We calculated the band gap and mean nearest-neighbour distance of 10 films that contain gallium with PBE, using the unnamed code, and collected the results in the table below.

\begin{tabular}{lrrrr}
\hline
crystal & crystal structure & film & band gap (eV) & mean nearest-neighbour distance (Å) \\
\hline
AgGaS2(110) & I-42d & 10.2 Å & 1.6 & 2.33 \\
GaInAs2(11-20) & R3m & 4.2 Å & 1.5 & 2.49 \\
Ga2S3(11-20) & R-3c & 12.4 Å & 1.2 & 2.29 \\
Al2GaAs2P(010) & Cm & 10.0 Å & 0.9 & 2.40 \\
YSc3Ga2In3N9(010) & – & 7 Å, Ga at the surface & 0.4 & 2.21 \\
Ga5As4P(11-20) & R3m & 6.0 Å & 0.4 & 2.44 \\
Ga2BiSb(11-20) & R3m & 9.0 Å & 0.3 & 2.71 \\
GaAg2Sn(11-20) & P-6m2 & 6.5 Å & 0.0 & 2.69 \\
Ga4AuPtSn4(010) & – & 12 Å, Ga at the surface & 0.0 & 2.74 \\
Al2GaPtRu2(100) & Cmmm & 6.4 Å & 0.0 & 2.59 \\
\hline
\end{tabular}

The data showed a general tendency for the mean nearest-neighbour distance to be smaller where the band gap was larger. The comparison of GaInAs2(11-20) with YSc3Ga2In3N9(010) ran counter to this: a band gap of 1.5 eV against 0.4 eV came with a mean nearest-neighbour distance of 2.49 Å against 2.21 Å, so the mean nearest-neighbour distance of GaInAs2(11-20) was larger. Ga2BiSb(11-20) and Al2GaPtRu2(100) formed a further exception: the band gap of Ga2BiSb(11-20) was larger (0.3 eV against 0.0 eV), whereas its mean nearest-neighbour distance was larger (2.71 Å against 2.59 Å).